### Results for films that contain oxygen: surface energy and mean nearest-neighbour distance

The table lists 10 films that contain oxygen together with their surface energy and mean nearest-neighbour distance. All values were calculated with MACE-MPA-0 in MACE 0.3.16.

\begin{tabular}{lrrrr}
\hline
crystal & crystal structure & film & surface energy (J/m²) & mean nearest-neighbour distance (Å) \\
\hline
Bi2Se2O(100) & P4/nmm & 4.0 Å & 0.22 & 2.497 \\
BaSrO2(11-20) & P-6m2 & 3.6 Å & 0.38 & 2.438 \\
HfO2(010) & Pca2\_1 & 15.1 Å & 1.64 & 2.075 \\
YCrO3(100) & Pnma & 11.2 Å & 1.43 & 2.033 \\
TiO2(100) & C2/m & 5.8 Å & 0.35 & 1.886 \\
RuO2(110) & I4\_1/amd & 5.4 Å & 1.19 & 1.884 \\
LiOsO3(11-20) & R-3c & 7.6 Å & 1.26 & 1.876 \\
SiGeO4(010) & Cmmm & 12.2 Å & 0.96 & 1.817 \\
CaMgO4(001) & P2\_1/c & 7.7 Å & 0.64 & 1.743 \\
TiSiO4(001) & P2\_1 & 4.8 Å & 1.14 & 1.655 \\
\hline
\end{tabular}

We find no clear trend connecting mean nearest-neighbour distance and surface energy for these crystals. A useful pair is TiO2(100) and RuO2(110). Their mean nearest-neighbour distance is almost equal (1.886 Å and 1.884 Å), but the surface energy is 0.35 J/m² for TiO2(100) and 1.19 J/m² for RuO2(110).